For each of 9 crystals that contain zinc, the table gives the density of states near the Fermi level, longitudinal speed of sound, bulk modulus and Fermi velocity as calculated with PBEsol in SIESTA.

<table>
<tr><th>crystal</th><th>structure</th><th>DOS within 0.2 eV of the Fermi level (states/eV per atom)</th><th>longitudinal speed of sound (km/s)</th><th>bulk modulus (GPa)</th><th>mean Fermi velocity (×10⁵ m/s)</th></tr>
<tr><td>ZnS</td><td>rock salt</td><td>0.2</td><td>5.9</td><td>101.3</td><td>3.37</td></tr>
<tr><td>NbZn3</td><td>Cu3Au type</td><td>0.3</td><td>5.6</td><td>143.3</td><td>5.58</td></tr>
<tr><td>MnZn3</td><td>Cu3Au type</td><td>0.5</td><td>5.4</td><td>135.2</td><td>5.00</td></tr>
<tr><td>ZnPd3</td><td>Cmmm</td><td>0.8</td><td>4.9</td><td>188.9</td><td>3.85</td></tr>
<tr><td>ZnCoSeO</td><td>P3m1</td><td>0.7</td><td>4.3</td><td>85.8</td><td>1.82</td></tr>
<tr><td>ZnNi2Pb</td><td>Heusler</td><td>0.6</td><td>4.1</td><td>147.6</td><td>5.73</td></tr>
<tr><td>ZnAg3</td><td>R-3m</td><td>0.3</td><td>4.0</td><td>115.9</td><td>12.13</td></tr>
<tr><td>ZnAu3</td><td>R-3m</td><td>0.3</td><td>3.5</td><td>160.1</td><td>10.67</td></tr>
<tr><td>Zn2PbBi</td><td>Pm</td><td>0.4</td><td>3.0</td><td>57.5</td><td>10.17</td></tr>
</table>

At 5.9 km/s, the longitudinal speed of sound of ZnS is the highest in the table. The longitudinal speed of sound of Zn2PbBi, at 3.0 km/s, is the lowest. Crystals with a higher Fermi velocity tend to have a lower longitudinal speed of sound. NbZn3 is an exception: its Fermi velocity is higher than that of ZnCoSeO (5.58 ×10⁵ m/s against 1.82 ×10⁵ m/s), yet its longitudinal speed of sound is higher (5.6 km/s against 4.3 km/s). ZnAg3 and Zn2PbBi likewise break the trend. The Fermi velocity of ZnAg3 is higher, at 12.13 ×10⁵ m/s compared with 10.17 ×10⁵ m/s, whereas its longitudinal speed of sound is higher: 4.0 km/s against 3.0 km/s for Zn2PbBi.